The values below were calculated, not measured. They cover mean nearest-neighbour distance, band gap and formation energy for 17 crystals of space group I-4m2 that contain selenium and were obtained with r2SCAN in VASP.

| crystal | mean nearest-neighbour distance (Å) | band gap (eV) | formation energy (eV/atom) |
|---|---|---|---|
| RbMg2AsSe | 2.672 | 0.99 | -0.911 |
| Hg3Te2Se | 2.775 | 0.00 | -0.200 |
| Pb5TeSe2S2 | 2.918 | 0.46 | -0.417 |
| Mg3Se2S | 2.515 | 3.47 | -1.525 |
| Bi2AsSeCl | 3.001 | 0.00 | -0.013 |
| MgCd4Se5 | 2.632 | 1.37 | -0.894 |
| GeBi2Se4 | 2.854 | 0.00 | -0.231 |
| Sn4TeSeS2 | 2.905 | 0.00 | -0.317 |
| SnBi2Se4 | 2.930 | 0.00 | -0.326 |
| Zn5TeSe2S2 | 2.425 | 1.67 | -0.814 |
| In2CuAsSe2 | 2.530 | 0.00 | -0.495 |
| Mg3Hg2Se5 | 2.604 | 0.97 | -0.969 |
| Cd4HgSe5 | 2.660 | 0.62 | -0.648 |
| Hg5SeS4 | 2.585 | 0.00 | -0.201 |
| GeBi2Te2Se2 | 2.921 | 0.00 | -0.119 |
| Hg5Se2S3 | 2.607 | 0.00 | -0.209 |
| In2SnSe4 | 2.704 | 0.00 | -0.487 |

On the whole, a larger band gap went with a lower formation energy in this table. Against this tendency, Zn5TeSe2S2 had a larger band gap than Mg3Hg2Se5 (1.67 eV and 0.97 eV) but a higher formation energy (-0.814 eV/atom and -0.969 eV/atom). Crystals that contain magnesium, 4 in all, averaged -1.075 eV/atom in formation energy, against -0.344 eV/atom for the remaining ones. The formation energy ranged from -1.525 eV/atom for Mg3Se2S to -0.013 eV/atom for Bi2AsSeCl.